# Point defects in crystals that contain sulfur and their calculated maximum shift of a host atom and defect formation energy

We calculated the maximum shift of a host atom and defect formation energy of 8 point defects in crystals that contain sulfur with PBE+D3(BJ) as implemented in GPAW, and the table that follows reports the values obtained.

```
crystal    crystal structure                                            defect  max. shift of a host atom (Å)  defect formation energy (eV)
TiS2               CdI2 type                 Li interstitial, cell of 28 atoms                          0.140                          -2.2
NbS2Cl2                 C2/m                 Li interstitial, cell of 31 atoms                          0.080                          -1.1
TaMoSe2S2              P-6m2               Ta-on-Mo antisite, cell of 24 atoms                          0.031                          -0.2
TiSnSeS3                P3m1                 Sn interstitial, cell of 25 atoms                          0.414                           0.5
Ga8Se7S                 P3m1  S-on-Ga antisite (site 8 of 8), cell of 48 atoms                          0.460                           2.3
Al8Se5S3                P3m1        Al vacancy (site 3 of 8), cell of 47 atoms                          1.211                           2.6
Hf2SnS6                P-3m1         S vacancy (site 1 of 3), cell of 35 atoms                          0.062                           4.3
ZrHf2S6                P-3m1                      Hf vacancy, cell of 35 atoms                          0.063                           9.2
```

Within the table, the Hf vacancy in ZrHf2S6 has the highest defect formation energy, at 9.2 eV, while the Li interstitial in TiS2 has the lowest, at -2.2 eV. Comparing the defect formation energy with the maximum shift of a host atom, we find no consistent pattern in these data.